Here I collect 10 crystals that contain zinc together with their density, mean nearest-neighbour distance and lattice thermal conductivity at 300 K. All values come from my own PET-MAD-S 1.6+D3(BJ) calculations in UPET.

```
crystal   structure  density (g/cm³)  mean nearest-neighbour distance (Å)  lattice thermal conductivity at 300 K (W/(m K))
NaZnAs       P4/nmm              4.7                                 2.70                                             3.06
LiZnPS4         I-4              2.6                                 2.14                                             5.02
ZnTe           R-3m              5.9                                 2.65                                             5.13
CaZn2P2       P-3m1              4.2                                 2.51                                             7.39
Zn2CdSe3       Imm2              5.5                                 2.47                                             8.04
MgZnSeS        P3m1              3.7                                 2.42                                            13.49
Zn2CdO3        Imm2              6.2                                 2.00                                            16.54
MgZnO2       P4/mmm              5.4                                 2.11                                            19.65
VZn2N3       Cmc2_1              5.5                                 1.86                                            32.38
Zn2PN3       Cmc2_1              5.5                                 1.75                                            33.11
```

On the whole, crystals with a higher lattice thermal conductivity at 300 K have a smaller mean nearest-neighbour distance, though the rule is not strict. Not every pair fits. For CaZn2P2 and LiZnPS4 the lattice thermal conductivity at 300 K is 7.39 W/(m K) and 5.02 W/(m K), the mean nearest-neighbour distance 2.51 Å and 2.14 Å, so CaZn2P2 has the larger mean nearest-neighbour distance in spite of its higher lattice thermal conductivity at 300 K.